Formation energy and mean nearest-neighbour distance for a set of crystals of space group R3c

The table below lists the formation energy and mean nearest-neighbour distance of 10 crystals of space group R3c, as calculated with MACE-MPA-0 in MACE 0.3.16. Unlike the other columns, the mean atomic mass was not calculated but derived from the formula.

\begin{tabular}{lrrr}
\hline
crystal & formation energy (eV/atom) & mean nearest-neighbour distance (Å) & mean atomic mass (u) \\
\hline
GaInTe3 & -0.18 & 2.7455 & 113 \\
GaInSe3 & -0.42 & 2.5152 & 84 \\
GaInS3 & -0.49 & 2.4075 & 56 \\
AlInS3 & -0.74 & 2.4320 & 48 \\
YAlSe3 & -1.25 & 2.6555 & 71 \\
ZnGeO3 & -1.63 & 1.9205 & 37 \\
ZnSnO3 & -1.68 & 2.0357 & 46 \\
GaInO3 & -1.83 & 1.9973 & 47 \\
TaAgO3 & -2.15 & 2.0969 & 67 \\
LiNbO3 & -2.64 & 1.9441 & 30 \\
\hline
\end{tabular}

A higher formation energy tends to go with a larger mean nearest-neighbour distance in this table. An exception is found in ZnGeO3 and TaAgO3: ZnGeO3 has the higher formation energy of the two (-1.63 eV/atom against -2.15 eV/atom), yet its mean nearest-neighbour distance is smaller than that of TaAgO3 (1.9205 Å against 2.0969 Å). The highest formation energy in the table is found for GaInTe3 (-0.18 eV/atom), the lowest for LiNbO3 (-2.64 eV/atom).